Table of Young's modulus, formation energy and transverse speed of sound for crystals that contain carbon

Listed below are 11 crystals that contain carbon with their Young's modulus, formation energy and transverse speed of sound, all calculated in UPET with PET-OMat-S.

| crystal | Young's modulus (GPa) | formation energy (eV/atom) | transverse speed of sound (km/s) |
|---|---|---|---|
| Ti3VWC5 (R3m) | 439.62 | -0.6369 | 5.0 |
| TaNbCN (Pmma) | 383.56 | -0.8157 | 3.6 |
| ZrHf2CN2 (I4mm) | 382.55 | -1.5815 | 3.7 |
| Hf2Ta3CN4 (Cm) | 315.33 | -1.2108 | 2.9 |
| VMoC (P3m1) | 298.05 | -0.3520 | 3.9 |
| Hf2SiC3 (Cm) | 257.74 | 0.2103 | 3.3 |
| TaNbC (P-3m1) | 254.92 | -0.5738 | 3.0 |
| Hf5Ti3C4 (P3m1) | 181.18 | -0.6210 | 2.7 |
| VGaC2 (P3m1) | 139.78 | 0.3969 | 3.2 |
| GeSn3C2 (Cm) | 117.69 | 0.6751 | 2.8 |
| Zn3Ge3B2C2 (P-6m2) | 106.72 | 0.6771 | 2.6 |

Crystals with a higher formation energy tend to have a lower Young's modulus, though not in every case. Ti3VWC5 has a higher formation energy than ZrHf2CN2 (-0.6369 eV/atom against -1.5815 eV/atom). Its Young's modulus, at 439.62 GPa, is nevertheless higher than the 382.55 GPa of ZrHf2CN2. Averaged over the 3 crystals that contain nitrogen, the formation energy is -1.2027 eV/atom, against -0.0280 eV/atom for the rest. The highest formation energy is found for Zn3Ge3B2C2 and the lowest for ZrHf2CN2, with 0.6771 eV/atom and -1.5815 eV/atom.